## Crystals that contain tungsten: maximum atomic spin moment, band gap on the k-point mesh and formation energy

Calculations with VASP 6.6.1 at the PBE+U level have now been completed for 12 crystals that contain tungsten, and the table gives their maximum atomic spin moment, band gap on the k-point mesh and formation energy. Gaps under 0.1 eV are given as zero.

```
crystal     structure  max. spin moment of an atom (μB)  gap on the k-point mesh (eV)  formation energy (eV/atom)
MnW2O6             P1                               4.7                           1.6                      -2.110
TlCoW2O8           P1                               3.2                           1.3                      -1.770
Mn2WSO7          P2_1                               4.6                           4.0                      -2.012
KCoW2O8          C2/m                               3.2                           1.5                      -1.940
Sr3Mn2WO9      P6_3mc                               4.4                           1.0                      -2.650
Sr3Ni2WO9       P-3m1                               1.6                           0.0                      -2.320
CoWO3F2          Cmcm                               2.8                           2.8                      -2.234
YMnWO6           C2/c                               3.9                           1.6                      -2.704
CsVW2O8          C2/m                               1.8                           2.1                      -2.285
NaVW2O8          P2/c                               1.9                           2.2                      -2.311
RbGdW2O8         C2/c                               6.8                           3.3                      -2.672
Ca4Mn6WO16       Fmm2                               3.7                           0.8                      -2.353
```

Across these crystals, formation energy does not follow maximum atomic spin moment in any obvious way. At -1.770 eV/atom, the formation energy of TlCoW2O8 is the highest in the set, while YMnWO6 comes lowest with -2.704 eV/atom.